Table of birefringence, elastic constant C33, electronic permittivity and formation energy for crystals of four elements

The table below gives the birefringence, elastic constant C33, electronic permittivity and formation energy of 7 crystals of four elements, all calculated with PBE in VASP.

```
crystal     structure  birefringence, extraordinary less ordinary index  C33 (GPa)  electronic relative permittivity  formation energy (eV/atom)
Li2MgC2O6         R-3                                            −0.170       62.3                             2.602                       −1.98
KNaHI            P4mm                                            −0.056       23.9                             2.805                       −0.77
YTaSi2O8        I-4m2                                             0.090      460.4                             4.165                       −2.96
LaNbSi2O8       I-4m2                                             0.094      410.0                             4.625                       −2.79
NaLiTa2O6          R3                                            −0.004      221.1                             4.977                       −2.68
Zn2Be2SeS3       P3m1                                             0.032      165.8                             5.875                       −0.81
ZrSnPb2O6      P4/mmm                                             0.018      270.3                             6.504                       −1.92
```

The elastic constant C33 ranges from 23.9 GPa for KNaHI to 460.4 GPa for YTaSi2O8. A higher elastic constant C33 generally goes with a lower formation energy in this table, with some exceptions. One exception is Zn2Be2SeS3: its elastic constant C33 of 165.8 GPa is higher than the 62.3 GPa of Li2MgC2O6, but its formation energy, −0.81 eV/atom, is higher than that of Li2MgC2O6, −1.98 eV/atom.